The table covers 9 films with (100) faces. For each one it lists the work function and surface energy, as calculated in Quantum ESPRESSO with LDA.

```json
[
  {"crystal": "Ti5WC6(100)", "crystal structure": "C2/m", "film": "6.4 Å", "work function (eV)": 4.4, "surface energy (J/m²)": 2.06},
  {"crystal": "YB4(100)", "crystal structure": "P4/mbm", "film": "3.5 Å", "work function (eV)": 3.8, "surface energy (J/m²)": 2.40},
  {"crystal": "Al2W(100)", "crystal structure": "Cmmm", "film": "3.7 Å", "work function (eV)": 4.6, "surface energy (J/m²)": 2.01},
  {"crystal": "HfTaSi4(100)", "crystal structure": "Pmma", "film": "3.6 Å", "work function (eV)": 4.6, "surface energy (J/m²)": 1.87},
  {"crystal": "FeCoNi(100)", "crystal structure": "C2/m", "film": "17.8 Å", "work function (eV)": 5.4, "surface energy (J/m²)": 2.51},
  {"crystal": "NiPtGe2(100)", "crystal structure": "Pmn2_1", "film": "7.1 Å", "work function (eV)": 5.0, "surface energy (J/m²)": 1.63},
  {"crystal": "TiTaAl4(100)", "crystal structure": "P2/m", "film": "12.1 Å", "work function (eV)": 4.3, "surface energy (J/m²)": 1.99},
  {"crystal": "LaPd2As2(100)", "crystal structure": "I4/mmm", "film": "6.4 Å", "work function (eV)": 4.1, "surface energy (J/m²)": 1.32},
  {"crystal": "Hf2Si(100)", "crystal structure": "I4/mcm", "film": "12.9 Å", "work function (eV)": 3.2, "surface energy (J/m²)": 2.93}
]
```

The work function runs from 3.2 eV for Hf2Si(100) up to 5.4 eV for FeCoNi(100). The work function and the surface energy of these crystals do not follow each other in any clear way.